**Calculated mean nearest-neighbour distance, layer spacing and energy above the bulk of sheets that contain selenium**

This page gathers mean nearest-neighbour distance, layer spacing and energy above the bulk for 7 sheets that contain selenium. None of these numbers are measured. They come from MACE-MPA-0+D3(BJ) calculations run in MACE.

```
crystal         form  mean nearest-neighbour distance (Å)  layer spacing (Å)  energy above the bulk (J/m²)
Bi3SbTe5Se  2 layers                                 3.01            10.1132                          0.45
Bi2Te2Se    2 layers                                 3.05            10.0931                          0.44
Sb4Te3Se3   3 layers                                 2.89             9.5795                          0.47
Ga2TeSe     4 layers                                 2.50             8.0206                          0.37
Mo3Te2Se3S  2 layers                                 2.53             6.7397                          0.50
ScSiSe3     4 layers                                 2.37             6.6602                          0.36
Hf4Se5S3    2 layers                                 2.58             5.9291                          0.46
```

The layer spacing ranges from 5.9291 Å for Hf4Se5S3 up to 10.1132 Å for Bi3SbTe5Se. If you compare pairs of crystals, the one with the larger mean nearest-neighbour distance mostly also has the larger layer spacing. Not every pair follows this. For Hf4Se5S3 the mean nearest-neighbour distance is 2.58 Å and the layer spacing is 5.9291 Å. For Ga2TeSe they are 2.50 Å and 8.0206 Å. So the larger mean nearest-neighbour distance here comes with the smaller layer spacing.